### Computed surface energy and electron affinity for films that contain oxygen

For 13 films that contain oxygen, the surface energy and electron affinity were calculated with PBEsol using Quantum ESPRESSO 7.5, and the results are given in the following table.

| crystal | crystal structure | film | surface energy (J/m²) | electron affinity (eV) |
|---|---|---|---|---|
| V2Zn2O7(110) | C2/m | 10.1 Å | 0.453 | 5.3 |
| Zn2CdO3(110) | I4/mmm | 9.0 Å | 0.516 | 4.7 |
| NaNbO3(10-11) | R-3 | 13.3 Å | 0.689 | 2.7 |
| SnSiO4(010) | Pc | 16.0 Å | 0.720 | 5.6 |
| Sr3Al2O6(101) | I4/mmm | 7.4 Å | 0.977 | 2.2 |
| ZrTiO4(010) | Pc | 14.9 Å | 1.148 | 4.2 |
| AlIn2Cu3O6(100) | C2/m | 15.2 Å | 1.236 | 4.6 |
| ZrHfO4(010) | P2_1/c | 4.8 Å | 1.239 | 3.3 |
| NbBO4(110) | I4_1/amd | 8.8 Å | 1.462 | 5.2 |
| AlGaO3(11-20) | R3m | 6.2 Å | 1.491 | 4.5 |
| SnO2(001) | Pa-3 | 10.2 Å | 1.619 | 6.7 |
| Al2O3(11-20) | R-3 | 7.2 Å | 1.849 | 3.7 |
| TiGeO4(100) | Pmn2_1 | 4.4 Å | 2.000 | 5.7 |

The electron affinity ranged from 2.2 eV for Sr3Al2O6(101) to 6.7 eV for SnO2(001). No clear relation between the electron affinity and the surface energy was apparent in this table. The crystals V2Zn2O7(110) and NbBO4(110) had nearly the same electron affinity (5.3 eV and 5.2 eV) but clearly different values of surface energy (0.453 J/m² and 1.462 J/m²).